For 7 crystals of two elements, the table gives the minimum direct gaps. These are calculated values, obtained with r2SCAN in VASP. Structures were relaxed with PBEsol first, and the properties were then calculated on those fixed structures with a different method. The mean atomic mass column is derived from the formula and is not a computed property.

```
crystal          minimum direct gap (eV)  mean atomic mass (u)
Li2O (Pn-3m)                        3.79                  9.96
Sc2O3 (R-3c)                        4.92                 27.58
GeO2 (Fddd)                         3.69                 34.88
GeO2 (I4_1/amd)                     3.63                 34.88
GaN (rock salt)                     3.35                 41.87
Si3Sn (Pm)                          0.35                 50.74
Hf3N4 (Fd-3m)                       1.47                 84.50
```

By and large, the minimum direct gap and the mean atomic mass move in opposite directions here: where the minimum direct gap is larger, the mean atomic mass is usually lower. Sc2O3 runs against this trend. Its minimum direct gap is larger than that of Li2O (4.92 eV against 3.79 eV), yet its mean atomic mass is higher (27.58 u against 9.96 u).

The minimum direct gap spans a range from 0.35 eV for Si3Sn up to 4.92 eV for Sc2O3, which mark the smallest and largest values in the set. Averaged over the 4 crystals that contain oxygen, the minimum direct gap is 4.01 eV, compared with 1.72 eV for the rest.